# Computed minimum optical phonon frequency, volume per atom, maximum zone-centre phonon frequency without LO shift and density of crystals with the cubic Laves structure

The following table holds the minimum optical phonon frequency, volume per atom, maximum zone-centre phonon frequency without LO shift and density of 8 crystals with the cubic Laves structure. All values come from calculations with MACE-MPA-0 in MACE.

```json
[
  {"crystal": "HfTa2", "min. optical phonon at Γ (cm⁻¹)": 61.8, "volume per atom (Å³)": 19.96, "max. phonon at Γ, no LO shift (cm⁻¹)": 128.92, "density (g/cm³)": 14.98},
  {"crystal": "YIr2", "min. optical phonon at Γ (cm⁻¹)": 76.9, "volume per atom (Å³)": 18.18, "max. phonon at Γ, no LO shift (cm⁻¹)": 219.30, "density (g/cm³)": 14.41},
  {"crystal": "CaIr2", "min. optical phonon at Γ (cm⁻¹)": 53.3, "volume per atom (Å³)": 18.17, "max. phonon at Γ, no LO shift (cm⁻¹)": 206.11, "density (g/cm³)": 12.93},
  {"crystal": "TaFe2", "min. optical phonon at Γ (cm⁻¹)": 128.9, "volume per atom (Å³)": 13.22, "max. phonon at Γ, no LO shift (cm⁻¹)": 307.80, "density (g/cm³)": 12.25},
  {"crystal": "TaZn2", "min. optical phonon at Γ (cm⁻¹)": 102.4, "volume per atom (Å³)": 14.83, "max. phonon at Γ, no LO shift (cm⁻¹)": 305.67, "density (g/cm³)": 11.63},
  {"crystal": "NbZn2", "min. optical phonon at Γ (cm⁻¹)": 104.0, "volume per atom (Å³)": 15.18, "max. phonon at Γ, no LO shift (cm⁻¹)": 296.01, "density (g/cm³)": 8.16},
  {"crystal": "TiMo2", "min. optical phonon at Γ (cm⁻¹)": 119.7, "volume per atom (Å³)": 16.68, "max. phonon at Γ, no LO shift (cm⁻¹)": 246.25, "density (g/cm³)": 7.96},
  {"crystal": "KAs2", "min. optical phonon at Γ (cm⁻¹)": -111.0, "volume per atom (Å³)": 24.22, "max. phonon at Γ, no LO shift (cm⁻¹)": 135.77, "density (g/cm³)": 4.32}
]
```

The table shows a tendency for the maximum zone-centre phonon frequency without LO shift to decrease as the volume per atom increases. A case that does not fit is the comparison of YIr2 (volume per atom 18.18 Å³, maximum zone-centre phonon frequency without LO shift 219.30 cm⁻¹) with CaIr2 (volume per atom 18.17 Å³, maximum zone-centre phonon frequency without LO shift 206.11 cm⁻¹), where the larger volume per atom is accompanied by a higher maximum zone-centre phonon frequency without LO shift. The volume per atom spans from 13.22 Å³ for TaFe2 to 24.22 Å³ for KAs2.

A negative value in the frequency column marks an imaginary mode. Where such a mode appears, the structure does not remain stable in this form.